### Density of states near the Fermi level and Fermi velocity for a set of crystals of three elements

Below, 8 crystals of three elements are listed together with their density of states near the Fermi level and Fermi velocity. All values were computed in Elk 10.4.9 with AM05. The crystal structures used here had previously been relaxed with r2SCAN.

```
crystal     structure  DOS within 0.2 eV of the Fermi level (states/eV per atom)  mean Fermi velocity (×10⁵ m/s)
Mg2CuGe         F-43m                                                      0.431                             9.1
Mg2AgGe         F-43m                                                      0.478                             8.4
LiPtSi   half-Heusler                                                      0.440                             8.3
PtSiPb   half-Heusler                                                      0.412                             8.2
Mg2AuGe         F-43m                                                      0.506                             8.1
NiAuSn2         P-3m1                                                      0.449                             7.3
MnAlNi2       Heusler                                                      0.682                             4.2
SrLiO2         P4/mmm                                                      0.854                             2.4
```

Fermi velocity and density of states near the Fermi level are negatively correlated in this set: crystals whose Fermi velocity is higher mostly have a lower density of states near the Fermi level. Compared with PtSiPb, Mg2AgGe combines a higher Fermi velocity (8.4 ×10⁵ m/s versus 8.2 ×10⁵ m/s) with a higher density of states near the Fermi level (0.478 states/eV per atom versus 0.412 states/eV per atom), contrary to the tendency stated above.